### Young's modulus and formation energy for a set of crystals that contain hafnium

This table lists the Young's modulus and formation energy of 12 crystals that contain hafnium. All values were calculated with PBEsol in Quantum ESPRESSO 7.5.

```
crystal                Young's modulus (GPa)  formation energy (eV/atom)
HfSiS (P4/nmm)                         249.2                      -1.274
Hf3MoC4 (Pm-3m)                        478.4                      -0.721
HfCu (CsCl type)                        74.0                      -0.105
HfMn (CsCl type)                       177.0                      -0.144
HfNiPb (half-Heusler)                  181.5                      -0.372
HfTa3CN3 (Pm-3m)                       445.5                      -1.214
HfRuTe (half-Heusler)                  172.4                      -0.622
HfPdSi (Pnma)                          256.7                      -1.030
HfInPd2 (Heusler)                      112.7                      -0.732
HfAu2 (I4/mmm)                         110.3                      -0.619
SrHfN2 (R-3m)                          295.1                      -1.557
HfN (WC type)                          376.8                      -1.548
```

The highest Young's modulus here is that of Hf3MoC4, 478.4 GPa, and the lowest is that of HfCu, 74.0 GPa. The Young's modulus and the formation energy mostly move in opposite directions: a higher Young's modulus usually comes with a lower formation energy. Hf3MoC4 and HfSiS go against this tendency. Hf3MoC4 has the higher Young's modulus of the two (478.4 GPa against 249.2 GPa), yet its formation energy (-0.721 eV/atom) is higher than that of HfSiS (-1.274 eV/atom). Compare HfNiPb with HfInPd2 as well: HfNiPb has the higher Young's modulus of the two, 181.5 GPa against 112.7 GPa, and still its formation energy, -0.372 eV/atom, is higher than the -0.732 eV/atom found for HfInPd2. Averaging the Young's modulus over the 3 crystals that contain nitrogen gives 372.5 GPa. The same average over the other crystals gives 201.4 GPa.